### Summary of formation energy, elastic constant C12, minimum optical phonon frequency and mean nearest-neighbour distance in crystals that contain tin

Below are formation energy, elastic constant C12, minimum optical phonon frequency and mean nearest-neighbour distance of 12 crystals that contain tin, all computed with PET-MAD-S 1.6 using UPET.

| crystal | structure | formation energy (eV/atom) | C12 (GPa) | min. optical phonon at Γ (cm⁻¹) | mean nearest-neighbour distance (Å) |
|---|---|---|---|---|---|
| Si5Sn6C | P3m1 | 0.5307 | 550.81 | 12.99 | 2.47 |
| Ag2AuSn | P-3m1 | 0.0906 | 73.28 | 39.43 | 2.90 |
| AgPdSnSb | P3m1 | -0.2110 | 71.72 | 58.44 | 2.75 |
| LiCu3Sn2 | P-3m1 | 0.0654 | 68.07 | 42.58 | 2.52 |
| SrSn2Sb2 | P-3m1 | -0.3404 | 52.95 | 47.74 | 3.07 |
| SiGe4Sn | P3m1 | 0.0566 | 39.07 | 46.71 | 2.47 |
| SiGe3Sn | R3m | 0.0596 | 38.90 | 36.13 | 2.47 |
| GeSn2Pb | P3m1 | 0.1247 | 29.83 | 21.96 | 2.74 |
| SnPb3Te2Se2 | R3m | -0.5324 | 23.35 | 25.47 | 3.13 |
| CsRbSnF6 | P3m1 | -3.0186 | 20.73 | 55.27 | 2.21 |
| SnPb6Te7 | R-3m | -0.4918 | 18.41 | 21.99 | 3.26 |
| Li6WSnS8 | P-42m | -1.0200 | 2.50 | 22.89 | 2.37 |

A higher elastic constant C12 mostly goes with a higher formation energy. An exception: AgPdSnSb has the higher elastic constant C12 (71.72 GPa against 29.83 GPa for GeSn2Pb) but a lower formation energy (-0.2110 eV/atom against 0.1247 eV/atom). The 3 crystals that contain silicon have a mean elastic constant C12 of 209.59 GPa, the others one of 40.09 GPa. Si5Sn6C shows the highest elastic constant C12 here (550.81 GPa), while Li6WSnS8 shows the lowest (2.50 GPa).